**Overview of minimum direct gaps in crystals of space group Cm**

The values below are minimum direct gaps of 15 crystals of space group Cm, computed with r2SCAN as implemented in GPAW 26.7.0. A prior relaxation with PBE provided the crystal structures for these calculations. Unlike the other columns, the mean atomic mass comes directly from the formula, not from the calculations.

```
crystal	minimum direct gap (eV)	mean atomic mass (u)
Ge2Bi2Te5	0.5	133.47
Al4Ga3As6P	1.7	56.97
Al3GaO6	4.5	24.67
AlGa3AsP3	1.8	50.50
AlGa5N6	2.6	38.30
Sc2AlInN4	2.0	35.97
Zn4TeSe3	1.3	78.25
ScAlIn2N4	1.6	44.70
YGa4InN6	1.8	47.22
LuGa3O6	2.7	48.01
Cd4B3SbO10	3.1	42.43
Al2GaInO6	2.8	33.45
Al2Ga5InAs8	0.6	69.80
Na3Tl2Ag3Se4	1.4	93.10
AlGa2InAs4	0.6	72.62
```

As a tendency, mean atomic mass and minimum direct gap move in opposite directions across these crystals. The tendency does not hold for AlGa3AsP3 and ScAlIn2N4. With 50.50 u against 44.70 u, AlGa3AsP3 leads in mean atomic mass, while its minimum direct gap of 1.8 eV is larger than the 1.6 eV of ScAlIn2N4.

The tendency also fails for Na3Tl2Ag3Se4 relative to Al2Ga5InAs8: despite a higher mean atomic mass (93.10 u against 69.80 u), Na3Tl2Ag3Se4 shows a larger minimum direct gap, namely 1.4 eV against 0.6 eV. The mean minimum direct gap is 3.3 eV among the 4 crystals that contain oxygen and 1.4 eV among the others.